The density, volume per atom and minimum direct gap listed here for 6 crystals that contain chromium are calculated values (PBE, SIESTA 5.4.2).

```
crystal    structure  density (g/cm³)  volume per atom (Å³)  minimum direct gap (eV)
K3LiCr2O8      P-3m1              2.8                15.285                      2.9
CaCrO4      I4_1/amd              3.0                14.220                      2.3
MgCrO4          Cmcm              3.0                12.745                      2.4
CrF3            R-3c              3.9                11.581                      1.8
CrSi2         P6_422              5.0                11.950                      0.5
ZnCr2O4     I4_1/amd              5.3                10.522                      1.4
```

No crystal in the table exceeds K3LiCr2O8 in volume per atom (15.285 Å³), and none falls below ZnCr2O4 (10.522 Å³). Sorting by volume per atom roughly reverses the order by density, with lower densities mostly among crystals of larger volume per atom. Not every pair fits. Although the volume per atom of CrSi2 is larger than that of CrF3 (11.950 Å³, 11.581 Å³), its density, 5.0 g/cm³, is higher than the 3.9 g/cm³ of CrF3. Heavier atoms make CrSi2 denser than CrF3 even though CrSi2 has more volume per atom. The mean atomic masses are 36.1 u and 27.2 u.